Band gaps computed for crystals of space group I4/m

We calculate the band gaps of 9 crystals of space group I4/m with PBE in CP2K, and the following table reports the results. All structures enter these calculations after a prior relaxation with LDA. The column of mean atomic masses follows from the formulas and owes nothing to the calculations.

| crystal | band gap (eV) | mean atomic mass (u) |
|---|---|---|
| In2SiSnO6 | 0.000 | 47.2 |
| WMo4 | 0.000 | 113.5 |
| ZnIn2SiO6 | 0.876 | 41.9 |
| Sr2ZrHfS6 | 0.969 | 63.7 |
| MgIn2SiO6 | 0.982 | 37.8 |
| Mg2ZrSnS2O4 | 1.525 | 38.7 |
| Ca2TaBiO6 | 2.451 | 56.6 |
| Sr2TaBiO6 | 2.616 | 66.1 |
| Ba2TaBiO6 | 2.645 | 76.1 |

- We see a steady rise in the band gap when a single element moves down its group: Ca2TaBiO6 2.451 eV, Sr2TaBiO6 2.616 eV, Ba2TaBiO6 2.645 eV.
- The data reveal no systematic link between the band gap and the mean atomic mass.
- For the 3 crystals that contain tantalum, the band gap averages 2.571 eV. The remaining crystals average 0.725 eV.